Net spin moments per atom for a set of crystals that contain ruthenium

The table covers 10 crystals that contain ruthenium. Their net spin moments per atom were not measured but calculated, using LDA as implemented in SIESTA 5.4.2. Mean atomic masses were taken from the formulas, not from the calculations.

```json
[
  {"crystal": "Li4NiRu3O8 (R-3m)", "mean atomic mass (u)": 32, "net moment per atom (μB)": 0.21},
  {"crystal": "Ca2RuO4 (Cmce)", "mean atomic mass (u)": 35, "net moment per atom (μB)": 0.13},
  {"crystal": "Sr2HfRuO6 (I4/m)", "mean atomic mass (u)": 55, "net moment per atom (μB)": 0.20},
  {"crystal": "ZrRu2PbO6 (P4/mmm)", "mean atomic mass (u)": 60, "net moment per atom (μB)": 0.00},
  {"crystal": "Al2CoNiRu2 (Cmmm)", "mean atomic mass (u)": 62, "net moment per atom (μB)": 0.00},
  {"crystal": "Al2CoCuRu2 (Cmmm)", "mean atomic mass (u)": 63, "net moment per atom (μB)": 0.15},
  {"crystal": "RuMo (CsCl type)", "mean atomic mass (u)": 99, "net moment per atom (μB)": 0.00},
  {"crystal": "Co2Ru4WMo (P-6m2)", "mean atomic mass (u)": 100, "net moment per atom (μB)": 0.25},
  {"crystal": "Ag4Ru (I4/m)", "mean atomic mass (u)": 107, "net moment per atom (μB)": 0.00},
  {"crystal": "CoRu2W (P-6m2)", "mean atomic mass (u)": 111, "net moment per atom (μB)": 0.26}
]
```

Across these crystals, the net spin moment per atom and the mean atomic mass varied without any clear relation to each other.

Whether every crystal in this data set can be made was not shown by these calculations. Some are known only on paper.